LDA calculations in CP2K give the formation energy, effective hole mass and mean nearest-neighbour distance of the 10 crystals that contain phosphorus listed here. The mean atomic mass needs no calculation beyond the formula. Such calculations leave open whether all of these crystals can be made. Several exist only on paper.

| crystal | structure | formation energy (eV/atom) | hole mass (mₑ) | mean nearest-neighbour distance (Å) | mean atomic mass (u) |
|---|---|---|---|---|---|
| Ca6AsP2I3 | C2/m | -1.643 | 0.582 | 2.93 | 63.2 |
| Al4AsP3 | Pm | -0.309 | 0.209 | 2.32 | 34.5 |
| AlGa2P2N | I-4m2 | -0.426 | 0.258 | 2.18 | 40.4 |
| Ca6As2PI3 | C2/m | -1.647 | 0.558 | 2.94 | 66.8 |
| Al8As5P3 | Pm | -0.545 | 0.289 | 2.39 | 42.7 |
| Al4AsP3 | R3m | -0.598 | 0.338 | 2.36 | 34.5 |
| AlGa2AsP2 | I-4m2 | -0.455 | 0.206 | 2.37 | 50.5 |
| GaB2P3 | Imm2 | -0.315 | 0.274 | 2.01 | 30.7 |
| ScAgP2S6 | P-31c | -0.815 | 1.398 | 2.15 | 40.7 |
| Al6AsP5 | Pmm2 | -0.611 | 0.423 | 2.36 | 32.6 |

At 1.398 mₑ, the effective hole mass of ScAgP2S6 is the largest in the table. At 0.206 mₑ, that of AlGa2AsP2 is the smallest. In most cases, the crystals with the larger effective hole mass have the lower formation energy. Against this tendency, GaB2P3 has a larger effective hole mass than AlGa2AsP2 (0.274 mₑ against 0.206 mₑ) and yet a higher formation energy (-0.315 eV/atom against -0.455 eV/atom).